Crystals of two elements: density of states near the Fermi level and Fermi velocity

Listed below are the density of states near the Fermi level and Fermi velocity of 11 crystals of two elements, as calculated in VASP 6.6.1 with r2SCAN.

```
crystal	DOS within 0.2 eV of the Fermi level (states/eV per atom)	mean Fermi velocity (×10⁵ m/s)
PtMo (WC type)	0.729	5.87
MgCu2 (I4/mmm)	0.319	10.41
WMo (Imma)	0.473	7.55
ZnPt (R-3m)	0.461	7.56
AgRu (CsCl type)	1.518	3.62
V3Mo (Fm-3m)	1.405	4.26
Li3Ge (Fm-3m)	0.325	7.69
CuMo (R-3m)	0.690	6.11
V2N (R-3m)	0.747	3.19
GeAs (rock salt)	0.303	15.62
YSe (zinc blende)	0.537	5.65
```

The highest density of states near the Fermi level in the table belongs to AgRu, at 1.518 states/eV per atom, while the lowest is that of GeAs, at 0.303 states/eV per atom. In most cases, a higher density of states near the Fermi level is accompanied by a lower Fermi velocity. The tendency does not hold for PtMo and YSe. The density of states near the Fermi level is 0.729 states/eV per atom for PtMo and 0.537 states/eV per atom for YSe, but the Fermi velocity of PtMo, 5.87 ×10⁵ m/s, is higher than the 5.65 ×10⁵ m/s of YSe.